# Crystals that contain tin: formation energy, mean nearest-neighbour distance and maximum zone-centre phonon frequency without LO shift

This entry records calculated formation energy, mean nearest-neighbour distance and maximum zone-centre phonon frequency without LO shift for 13 crystals that contain tin. All values were obtained with PET-MAD-S 1.6 as implemented in UPET 0.3.1.

<table>
<tr><th>crystal</th><th>structure</th><th>formation energy (eV/atom)</th><th>mean nearest-neighbour distance (Å)</th><th>max. phonon at Γ, no LO shift (cm⁻¹)</th></tr>
<tr><td>Si6SnC9</td><td>P3m1</td><td>0.468</td><td>1.82</td><td>1239</td></tr>
<tr><td>ZnSnN2</td><td>Ima2</td><td>0.302</td><td>1.96</td><td>777</td></tr>
<tr><td>GeSn2N4</td><td>Pm</td><td>0.118</td><td>1.94</td><td>843</td></tr>
<tr><td>Si4Ge7Sn3</td><td>R3m</td><td>0.071</td><td>2.47</td><td>400</td></tr>
<tr><td>Si2Ge3Sn</td><td>P3m1</td><td>0.067</td><td>2.43</td><td>402</td></tr>
<tr><td>Zr2GeSn</td><td>P3m1</td><td>0.015</td><td>2.83</td><td>276</td></tr>
<tr><td>SnP3</td><td>R-3m</td><td>−0.024</td><td>2.34</td><td>388</td></tr>
<tr><td>Sc2CuSn</td><td>F-43m</td><td>−0.056</td><td>2.93</td><td>211</td></tr>
<tr><td>Mg2AuSn</td><td>F-43m</td><td>−0.106</td><td>2.99</td><td>232</td></tr>
<tr><td>Sn6Te3Se2S</td><td>C2/m</td><td>−0.336</td><td>3.04</td><td>147</td></tr>
<tr><td>SnPbSeS</td><td>R3m</td><td>−0.550</td><td>2.97</td><td>177</td></tr>
<tr><td>SnPb7Se4S4</td><td>Cmmm</td><td>−0.650</td><td>3.02</td><td>212</td></tr>
<tr><td>LaYPt4Sn4</td><td>P4mm</td><td>−0.901</td><td>2.78</td><td>216</td></tr>
</table>

In most cases, a crystal with a higher maximum zone-centre phonon frequency without LO shift also has a higher formation energy. Comparing LaYPt4Sn4 with Sn6Te3Se2S gives a counterexample. The maximum zone-centre phonon frequency without LO shift is higher for LaYPt4Sn4 (216 cm⁻¹ against 147 cm⁻¹), while the formation energy is lower (−0.901 eV/atom against −0.336 eV/atom). The highest formation energy in the table belongs to Si6SnC9, at 0.468 eV/atom. The lowest belongs to LaYPt4Sn4, at −0.901 eV/atom.